## Crystals of space group I-42d that contain sulfur: volume per atom and lattice parameter c from calculation

For 6 crystals of space group I-42d that contain sulfur, the volume per atom and lattice parameter c were calculated with PBE in SIESTA, and the table gathers the results.

```
crystal  volume per atom (Å³)    c (Å)
CdBi2S4                 26.98   8.3172
Y2CdS4                  24.11   8.1594
La2CdS4                 23.58   8.9751
SiS2                    22.97   8.8129
AlAgS2                  21.84  10.4388
Sc2CdS4                 21.01   7.5713
```

Sc2CdS4 has the smallest volume per atom in the set, 21.01 Å³, while that of CdBi2S4 is the largest, at 26.98 Å³. Set against each other, the lattice parameters c and volumes per atom of these crystals scatter without a clear pattern. No simple trend in volume per atom appears down the group: Sc2CdS4 21.01 Å³, Y2CdS4 24.11 Å³, La2CdS4 23.58 Å³.